Crystals of space group Imma, calculated formation energy and Debye temperature

Calculated values (PET-OMat-S, UPET) of the formation energy and Debye temperature are listed for 18 crystals of space group Imma. The column of mean atomic mass is derived from the formula alone.

```json
[
  {"crystal": "AlCuPt", "formation energy (eV/atom)": -0.369, "mean atomic mass (u)": 95, "elastic Debye temperature (K)": 301},
  {"crystal": "YScN2", "formation energy (eV/atom)": -1.813, "mean atomic mass (u)": 40, "elastic Debye temperature (K)": 700},
  {"crystal": "CrAlCdS4", "formation energy (eV/atom)": -0.839, "mean atomic mass (u)": 46, "elastic Debye temperature (K)": 351},
  {"crystal": "Fe2RuSn3", "formation energy (eV/atom)": -0.019, "mean atomic mass (u)": 95, "elastic Debye temperature (K)": 309},
  {"crystal": "NbCrMo", "formation energy (eV/atom)": 0.041, "mean atomic mass (u)": 80, "elastic Debye temperature (K)": 322},
  {"crystal": "LiSbTe2", "formation energy (eV/atom)": -0.423, "mean atomic mass (u)": 96, "elastic Debye temperature (K)": 207},
  {"crystal": "KPbBi", "formation energy (eV/atom)": -0.262, "mean atomic mass (u)": 152, "elastic Debye temperature (K)": 85},
  {"crystal": "TiCrN2", "formation energy (eV/atom)": -1.104, "mean atomic mass (u)": 32, "elastic Debye temperature (K)": 723},
  {"crystal": "CeCrRu", "formation energy (eV/atom)": -0.081, "mean atomic mass (u)": 98, "elastic Debye temperature (K)": 185},
  {"crystal": "FeRu2Sn3", "formation energy (eV/atom)": -0.070, "mean atomic mass (u)": 102, "elastic Debye temperature (K)": 332},
  {"crystal": "ZnSnH6", "formation energy (eV/atom)": 0.306, "mean atomic mass (u)": 24, "elastic Debye temperature (K)": 351},
  {"crystal": "MnAlInCo", "formation energy (eV/atom)": -0.002, "mean atomic mass (u)": 64, "elastic Debye temperature (K)": 345},
  {"crystal": "TiSnSe4", "formation energy (eV/atom)": -0.678, "mean atomic mass (u)": 80, "elastic Debye temperature (K)": 211},
  {"crystal": "PtSnSe4", "formation energy (eV/atom)": -0.388, "mean atomic mass (u)": 105, "elastic Debye temperature (K)": 212},
  {"crystal": "ZnSiH6", "formation energy (eV/atom)": 0.166, "mean atomic mass (u)": 12, "elastic Debye temperature (K)": 446},
  {"crystal": "ZnGeH6", "formation energy (eV/atom)": 0.291, "mean atomic mass (u)": 18, "elastic Debye temperature (K)": 389},
  {"crystal": "ScFeRh", "formation energy (eV/atom)": -0.523, "mean atomic mass (u)": 68, "elastic Debye temperature (K)": 368},
  {"crystal": "ScVW", "formation energy (eV/atom)": 0.111, "mean atomic mass (u)": 93, "elastic Debye temperature (K)": 233}
]
```

TiCrN2 has the highest Debye temperature in the table, 723 K, and KPbBi the lowest, 85 K. In most cases, the crystal with the higher mean atomic mass has the lower Debye temperature. FeRu2Sn3 and TiSnSe4 go against this. FeRu2Sn3 has the higher mean atomic mass (102 u against 80 u), yet its Debye temperature is higher: 332 K against 211 K.